The numbers in this table are calculated, not measured: band gap, formation energy and volume per atom for 14 crystals of space group C2/m that contain germanium, from PBEsol runs in Quantum ESPRESSO 7.5.

```
crystal,band gap (eV),formation energy (eV/atom),volume per atom (Å³)
Y2Ge2O7,4.0,-2.69,14.0
Al4GeO8,3.9,-2.78,10.0
Ge2OF5,3.3,-2.21,11.5
HfSi2Ge4SnO16,2.1,-2.17,9.7
ZnGeO3,1.6,-1.60,10.5
Zn3Si2GeN6,1.6,-0.31,8.9
Mg2Ge3,0.0,-0.02,19.0
BaNi2GeAs,0.0,-0.58,19.5
Al8Ge3C3,0.0,0.16,15.8
HfGeN2,0.0,-0.89,13.1
Ta6WGe7,0.0,0.00,17.2
Ge6TeSe5,0.0,-0.21,22.2
WMoSi2Ge2,0.0,-0.31,14.1
Pt4SiGe,0.0,-0.57,15.8
```

Of all crystals in the table, Al8Ge3C3 has the highest formation energy (0.16 eV/atom) and Al4GeO8 the lowest formation energy (-2.78 eV/atom). There is a general tendency for a higher formation energy to come with a smaller band gap. Zn3Si2GeN6 and HfGeN2 don't fit this. The formation energy of Zn3Si2GeN6 is higher (-0.31 eV/atom vs. -0.89 eV/atom), but its band gap of 1.6 eV is larger than the 0.0 eV of HfGeN2. Among the crystals, 5 contain oxygen. Their mean formation energy is -2.29 eV/atom, against -0.30 eV/atom for the remaining ones.

These results don't settle whether each crystal can be made. Some of them exist only on paper.